Computed work function and mean nearest-neighbour distance for sheets that contain tellurium

Each of the 20 sheets that contain tellurium below appears with its work function and mean nearest-neighbour distance. The values come from calculations with PBEsol in VASP.

```json
[
  {"crystal": "Ge2P2Te", "work function (eV)": 4.96, "mean nearest-neighbour distance (Å)": 2.417},
  {"crystal": "CoTe", "work function (eV)": 4.13, "mean nearest-neighbour distance (Å)": 2.452},
  {"crystal": "Cr2PTe2", "work function (eV)": 4.80, "mean nearest-neighbour distance (Å)": 2.458},
  {"crystal": "TiTeS", "work function (eV)": 5.07, "mean nearest-neighbour distance (Å)": 2.516},
  {"crystal": "VTeSe", "work function (eV)": 5.05, "mean nearest-neighbour distance (Å)": 2.522},
  {"crystal": "ZrNbTe2S2", "work function (eV)": 4.72, "mean nearest-neighbour distance (Å)": 2.595},
  {"crystal": "Hf3Te2Se2S2", "work function (eV)": 4.95, "mean nearest-neighbour distance (Å)": 2.611},
  {"crystal": "Zr2TeSeS2", "work function (eV)": 5.01, "mean nearest-neighbour distance (Å)": 2.617},
  {"crystal": "ZrHfTe2S2", "work function (eV)": 5.08, "mean nearest-neighbour distance (Å)": 2.638},
  {"crystal": "NbSn2Te4SeS", "work function (eV)": 4.83, "mean nearest-neighbour distance (Å)": 2.682},
  {"crystal": "W3MoTe8", "work function (eV)": 4.48, "mean nearest-neighbour distance (Å)": 2.710},
  {"crystal": "NbVTe4", "work function (eV)": 5.06, "mean nearest-neighbour distance (Å)": 2.716},
  {"crystal": "HfTeSe", "work function (eV)": 4.83, "mean nearest-neighbour distance (Å)": 2.719},
  {"crystal": "Zr2PTe2", "work function (eV)": 5.10, "mean nearest-neighbour distance (Å)": 2.720},
  {"crystal": "TaNbAl2Te8", "work function (eV)": 4.92, "mean nearest-neighbour distance (Å)": 2.759},
  {"crystal": "HfMoTe4", "work function (eV)": 5.07, "mean nearest-neighbour distance (Å)": 2.761},
  {"crystal": "CrWPb2Te6", "work function (eV)": 4.82, "mean nearest-neighbour distance (Å)": 2.762},
  {"crystal": "ZrMoTe4", "work function (eV)": 4.79, "mean nearest-neighbour distance (Å)": 2.772},
  {"crystal": "GaSbTe3", "work function (eV)": 4.95, "mean nearest-neighbour distance (Å)": 2.874},
  {"crystal": "HfTe5", "work function (eV)": 4.45, "mean nearest-neighbour distance (Å)": 2.879}
]
```

Across the table, the mean nearest-neighbour distance and the work function appear unrelated. The work function ranges from 4.13 eV for CoTe to 5.10 eV for Zr2PTe2.